Crystals of space group Amm2 that contain arsenic: lattice parameter a and lattice parameter b

For 7 crystals of space group Amm2 that contain arsenic we have calculated the lattice parameter a and lattice parameter b with PW91, using GPAW, and the results are collected in the following table.

| crystal | a (Å) | b (Å) |
|---|---|---|
| GaIn3SbAs3 | 4.371 | 8.7468 |
| GaIn3BiAs3 | 4.364 | 8.8461 |
| In4As3P | 4.323 | 8.6468 |
| AlIn3As3P | 4.241 | 8.4812 |
| Al2In2As3P | 4.150 | 8.3268 |
| Al3InAs3P | 4.092 | 8.1599 |
| Al4As3P | 4.013 | 8.0219 |

Of all the crystals in the table, GaIn3SbAs3 has the largest lattice parameter a, 4.371 Å, and Al4As3P the smallest, 4.013 Å. As a broad tendency, the crystals with the larger lattice parameter a are also those with the larger lattice parameter b, but the tendency admits exceptions. GaIn3SbAs3 is an exception: its lattice parameter a is larger than that of GaIn3BiAs3 (4.371 Å against 4.364 Å), yet its lattice parameter b is smaller, 8.7468 Å against 8.8461 Å. If we separate the 4 crystals that contain aluminium from the rest, the mean lattice parameter a is 4.124 Å in the first group and 4.353 Å in the second.